**Results for crystals that contain arsenic: minimum direct gaps**

The following table gives 13 crystals that contain arsenic together with their minimum direct gaps, as obtained from LDA calculations run in VASP. Before these calculations, the structures had been relaxed with another method, PBEsol. The mean atomic mass was not obtained from the calculations but simply worked out from each formula.

```
crystal                minimum direct gap (eV)  mean atomic mass (u)
Al2In5As6P (Imm2)                         0.15                    79
AlInBAs3 (Imm2)                           0.19                    63
GaAs (wurtzite)                           0.21                    72
AlIn2As3 (Imm2)                           0.22                    80
Al3In2SbAs4 (R3m)                         0.26                    73
Mg3As2 (Pn-3m)                            0.66                    45
AlIn3AsP3 (Aem2)                          0.75                    67
RuAs2 (Pnnm)                              0.77                    84
SiGeAs2O (Cc)                             0.92                    53
GaAlAs2 (Cm)                              0.93                    62
Ba3B2As4 (P2_12_12_1)                     1.33                    81
Ir2SbAsS2 (P2_1)                          1.52                   108
Ca3AsPO8 (R3m)                            4.22                    27
```

There is no obvious tendency connecting mean atomic mass and minimum direct gap in this table, so one cannot be used to guess the other. At one end of the range is Ca3AsPO8, whose minimum direct gap is largest in the table at 4.22 eV, and at the other end is Al2In5As6P, whose minimum direct gap is smallest, at 0.15 eV.